# Calculated outward shift of the neighbours, defect formation energy, gap between filled and empty levels and maximum shift of a host atom for point defects in crystals that contain silicon

The table below lists the outward shift of the neighbours, defect formation energy, gap between filled and empty levels and maximum shift of a host atom of 6 point defects in crystals that contain silicon, all calculated with PBEsol in Quantum ESPRESSO 7.5.

```
crystal   crystal structure                                                                               defect  mean outward shift of neighbours (Å)  defect formation energy (eV)  gap between filled and empty levels (eV)  max. shift of a host atom (Å)
GeSiC2               P6_3mc                                  C vacancy (next to 3 Ge and 1 Si), cell of 31 atoms                                 -0.04                         2.328                                       0.0                           0.04
Si2GeSn               P-4m2                                                  Si-on-Sn antisite, cell of 32 atoms                                 -0.17                        -0.275                                       0.1                           0.17
Si3Ge3N8                 Pm                                            N vacancy (site 5 of 8), cell of 27 atoms                                 -0.10                         2.704                                       0.0                           0.11
Si5Ge2                 R-3m                                    Ge-on-Si antisite (site 2 of 5), cell of 42 atoms                                  0.04                        -0.015                                       0.4                           0.04
Si7Ge3                  R3m                                           Si vacancy (site 4 of 7), cell of 39 atoms                                 -0.52                         2.979                                       0.0                           1.53
Si                     Cmcm  Si vacancy (site 2 of 2), +1% biaxial strain in the (11-20) plane, cell of 31 atoms                                  0.42                         3.007                                       0.5                           0.71
```

Compare the gap between filled and empty levels with the outward shift of the neighbours: where one is larger, the other is usually larger too. Compare the Si-on-Sn antisite in Si2GeSn with the C vacancy in GeSiC2. Although the Si-on-Sn antisite in Si2GeSn has the larger gap between filled and empty levels of the two (0.1 eV against 0.0 eV), its outward shift of the neighbours of -0.17 Å is smaller than the -0.04 Å of the C vacancy in GeSiC2. All defects here are neutral. Their energies refer to atoms exchanged with the pure elements.